The following values of mean nearest-neighbour distance, lattice parameter c and minimum direct gap were obtained from MS2 calculations in GPAW for 6 crystals of space group R-3m that contain oxygen. The mean atomic mass follows from the chemical formula alone and is not a result of the calculations.

```
crystal  mean atomic mass (u)  mean nearest-neighbour distance (Å)    c (Å)  minimum direct gap (eV)
InAgO2                     64                                2.104  18.9299                     1.25
LiRhO2                     35                                2.099  14.2327                     2.11
ScAgO2                     46                                2.081  18.5395                     2.80
LuAgO2                     79                                2.100  18.6227                     2.95
LaAgO2                     70                                2.130  18.3077                     3.03
LiGaO2                     27                                2.049  14.5248                     4.32
```

Of all crystals listed, LaAgO2 has the largest mean nearest-neighbour distance (2.130 Å), while LiGaO2 has the smallest (2.049 Å). The mean atomic mass broadly follows the mean nearest-neighbour distance: where the mean nearest-neighbour distance is larger, the mean atomic mass is mostly higher too. The tendency does not hold for every pair. For InAgO2, the mean nearest-neighbour distance is larger than for LuAgO2 (2.104 Å and 2.100 Å), but the mean atomic mass is lower (64 u and 79 u).